Minimum direct gaps of crystals that contain gallium

The table lists minimum direct gaps for 8 crystals that contain gallium, calculated with MS2 in GPAW. Before these calculations, the structures were relaxed with HSE06. The column for mean atomic mass is taken from the formula, not from the calculations.

```
crystal           minimum direct gap (eV)  mean atomic mass (u)
GaAs (wurtzite)                      0.88                 72.32
GaWBiO6 (P312)                       1.79                 62.06
AlGa2As2P (Imm2)                     1.82                 57.87
GaBiTeO6 (P312)                      2.76                 55.81
GaBiSeO6 (P312)                      2.08                 50.41
GaBiSO6 (P312)                       2.79                 45.20
KGaO2 (R-3m)                         3.72                 35.20
NaGaO2 (R-3m)                        3.76                 31.18
```

The minimum direct gap and the mean atomic mass tend to move in opposite directions: a larger minimum direct gap usually comes with a lower mean atomic mass. Compare GaBiTeO6 with GaBiSeO6. With 2.76 eV, GaBiTeO6 has a larger minimum direct gap than GaBiSeO6 (2.08 eV), and still its mean atomic mass of 55.81 u is higher than that of GaBiSeO6, which is 50.41 u.